Here I collect 12 crystals of space group Pmn2_1 that contain oxygen and give their density, volume per atom and minimum direct gap, each calculated with PBE using CP2K 2026.2.

| crystal | density (g/cm³) | volume per atom (Å³) | minimum direct gap (eV) |
|---|---|---|---|
| SiGeO4 | 5.10 | 8.9 | 2.40 |
| LaNbO4 | 5.08 | 16.1 | 2.82 |
| WSnO5 | 6.23 | 14.6 | 1.48 |
| TiSiO4 | 4.13 | 9.4 | 1.61 |
| NbAlO4 | 3.78 | 13.5 | 2.39 |
| HfGeO4 | 7.80 | 11.2 | 1.74 |
| PbSO4 | 5.30 | 15.8 | 3.98 |
| LuTaO4 | 5.45 | 21.3 | 4.53 |
| YNbO4 | 5.16 | 13.2 | 2.71 |
| ZrTiO4 | 2.92 | 19.3 | 3.27 |
| SnSiO4 | 5.65 | 10.3 | 1.56 |
| ScNbO4 | 4.73 | 11.8 | 2.61 |

The largest minimum direct gap in the table belongs to LuTaO4, at 4.53 eV, and the smallest to WSnO5, at 1.48 eV. On the whole, the minimum direct gap is larger where the volume per atom is larger, though not in every case.

WSnO5 and SiGeO4 go against this: with 14.6 Å³ against 8.9 Å³, WSnO5 has the larger volume per atom, while its minimum direct gap (1.48 eV) is smaller than that of SiGeO4 (2.40 eV). For ScNbO4 2.61 eV, YNbO4 2.71 eV, LaNbO4 2.82 eV, where one element is replaced by the next heavier member of its group, the minimum direct gap goes up every time. If I take the 3 crystals that contain silicon, their minimum direct gaps average 1.86 eV. For the rest of the table the average is 2.84 eV.